The table reports formation energy and volume per atom for 8 crystals of space group P4/mmm. These values were not measured but calculated, with PBE in VASP 6.6.1.

| crystal | formation energy (eV/atom) | volume per atom (Å³) |
|---|---|---|
| Sr2TiNbS6 | -1.42 | 22.4 |
| BaSrO2 | -2.56 | 20.1 |
| PdRuSi4 | -0.27 | 15.7 |
| MnGaCo2C | -0.10 | 10.7 |
| SrCaZr2O6 | -3.21 | 14.4 |
| Al9CuAg2 | 0.01 | 16.3 |
| LiHf2AlO6 | -2.37 | 13.1 |
| Cd3SnTe4 | -0.29 | 29.7 |

Values of the volume per atom range from 10.7 Å³ for MnGaCo2C to 29.7 Å³ for Cd3SnTe4. The formation energy and the volume per atom do not appear to be related in any systematic way here.